Calculated mean nearest-neighbour distance and surface energy for films with (100) faces that contain silicon

Listed below are 9 films with (100) faces that contain silicon together with their mean nearest-neighbour distance and surface energy. All values were obtained from LDA calculations performed in SIESTA.

| crystal | crystal structure | film | mean nearest-neighbour distance (Å) | surface energy (J/m²) |
|---|---|---|---|---|
| NiPdSi2(100) | P2_1 | 13.5 Å | 2.34 | 1.341 |
| CaPd2Si2(100) | I4/mmm | 4.2 Å | 2.48 | 1.527 |
| Co2SiGe(100) | P2_1 | 8.9 Å | 2.30 | 1.959 |
| ZnSiO3(100) | C2/m | 17.6 Å | 1.79 | 2.042 |
| PdSi(100) | Pnma | 11.1 Å | 2.40 | 2.058 |
| NiPtSi2(100) | Pmn2_1 | 3.5 Å | 2.25 | 2.143 |
| TiSiGe(100) | Fdd2 | 6.1 Å | 2.50 | 2.236 |
| ZrTiSi2(100) | Pmn2_1 | 9.2 Å | 2.48 | 2.265 |
| NiIrSi2(100) | Pmn2_1 | 5.2 Å | 2.28 | 2.506 |

No systematic connection between the surface energy and the mean nearest-neighbour distance is apparent in these data.